Each row is one of 7 crystals that contain zirconium. The columns hold the electronic permittivity, density and birefringence. We calculated them in the unnamed code with PBEsol.

```
crystal              electronic relative permittivity  density (g/cm³)  birefringence, extraordinary less ordinary index
ZrHfO4 (P-4m2)                                  5.385            8.380                                             -0.12
SrZrO3 (R3c)                                    4.651            5.482                                             -0.03
BaSrZrSnO6 (P4/nmm)                             4.513            6.303                                              0.00
ZrO2 (I4_1/amd)                                 4.477            4.806                                             -0.05
ZrHf3O8 (P-42m)                                 5.284            9.504                                             -0.12
ZrHfGe2O8 (I-4)                                 4.864            7.264                                             -0.06
ZrHfO4 (P4/mmm)                                 5.615            8.585                                              0.00
```

Crystals with a higher electronic permittivity tend to have a higher density as well. The tendency does not always hold. For ZrHfO4 (P-4m2) the electronic permittivity is 5.385, for ZrHf3O8 it is 5.284. The density of ZrHfO4 (P-4m2) is 8.380 g/cm³, which is lower than the 9.504 g/cm³ of ZrHf3O8. The density spans a range from 4.806 g/cm³ for ZrO2 to 9.504 g/cm³ for ZrHf3O8. The 4 crystals that contain hafnium have a mean density of 8.433 g/cm³. For the others the mean is 5.530 g/cm³.